Formation energy, volume per atom, maximum zone-centre phonon frequency without LO shift and minimum optical phonon frequency of crystals that contain indium

Here we look at 11 crystals that contain indium. For each of them the table gives the formation energy, volume per atom, maximum zone-centre phonon frequency without LO shift and minimum optical phonon frequency, calculated with PBEsol in VASP 6.6.1.

| crystal | structure | formation energy (eV/atom) | volume per atom (Å³) | max. phonon at Γ, no LO shift (cm⁻¹) | min. optical phonon at Γ (cm⁻¹) |
|---|---|---|---|---|---|
| InHg3 | I4/mmm | −0.0254 | 23.999 | 88 | 20.08 |
| InAgPt2 | P4/mmm | −0.3154 | 16.319 | 187 | 95.39 |
| LiInSn | half-Heusler | −0.2433 | 24.848 | 224 | 149.01 |
| InCu4Ag | F-43m | 0.0038 | 13.874 | 319 | 85.76 |
| Al2In2SbAs3 | Amm2 | −0.2239 | 26.948 | 338 | 36.52 |
| Li2InPt | F-43m | −0.5645 | 15.553 | 382 | 136.66 |
| YInN2 | R3m | −0.7742 | 16.681 | 559 | 80.98 |
| AlIn2N3 | P-3m1 | −0.2564 | 11.140 | 604 | 113.72 |
| GaIn2N3 | Imm2 | −0.1922 | 14.011 | 614 | 104.47 |
| YAl2InN4 | I-4 | −1.0859 | 13.176 | 673 | 162.90 |
| GaInB2N4 | P2/m | −0.3869 | 11.194 | 1725 | 113.15 |

The maximum zone-centre phonon frequency without LO shift of GaInB2N4, 1725 cm⁻¹, is the highest in the table, while that of InHg3, 88 cm⁻¹, is the lowest. The volume per atom and the maximum zone-centre phonon frequency without LO shift tend to move in opposite directions: where the volume per atom is larger, the maximum zone-centre phonon frequency without LO shift is mostly lower.

We should not read too much into this tendency. For Al2In2SbAs3 the volume per atom is 26.948 Å³ and for InAgPt2 it is 16.319 Å³, so Al2In2SbAs3 has the larger volume per atom. Its maximum zone-centre phonon frequency without LO shift, however, is higher, at 338 cm⁻¹ against 187 cm⁻¹. The volume per atom is almost the same for AlIn2N3 and GaInB2N4, at 11.140 Å³ and 11.194 Å³. Their maximum zone-centre phonon frequencies without LO shift, 604 cm⁻¹ and 1725 cm⁻¹, differ clearly.

These results do not establish that each crystal can be made. A few of them exist only as entries on paper.